### Formation energy, mean nearest-neighbour distance and density of states near the Fermi level for crystals that contain cadmium

Here we look at 8 crystals that contain cadmium. For each one, the table gives the formation energy, mean nearest-neighbour distance and density of states near the Fermi level, calculated with r2SCAN using VASP.

| crystal | structure | formation energy (eV/atom) | mean nearest-neighbour distance (Å) | DOS within 0.2 eV of the Fermi level (states/eV per atom) |
|---|---|---|---|---|
| ScCd2 | cubic Laves | -0.20 | 3.01 | 0.959 |
| CdSb | P4/mmm | 0.12 | 2.93 | 0.449 |
| LuCdGe | P6_3mc | -0.39 | 2.85 | 0.354 |
| Ca3Hf3Cd2C2 | P-4m2 | -0.14 | 2.51 | 0.764 |
| CdSiN2 | P-6m2 | 0.67 | 2.12 | 0.402 |
| CdCoO2 | P4/nmm | -1.05 | 2.08 | 0.410 |
| Mg2CdH6 | Fm-3m | 0.39 | 2.05 | 0.090 |
| In2CdGeO6 | P-6m2 | -1.51 | 1.99 | 0.073 |

The formation energy does not follow the mean nearest-neighbour distance in any clear way for these crystals. For CdCoO2, the mean nearest-neighbour distance is 2.08 Å and the formation energy is -1.05 eV/atom. For Mg2CdH6, the mean nearest-neighbour distance is close at 2.05 Å, but the formation energy is clearly different at 0.39 eV/atom. The highest formation energy belongs to CdSiN2 (0.67 eV/atom), and the lowest to In2CdGeO6 (-1.51 eV/atom).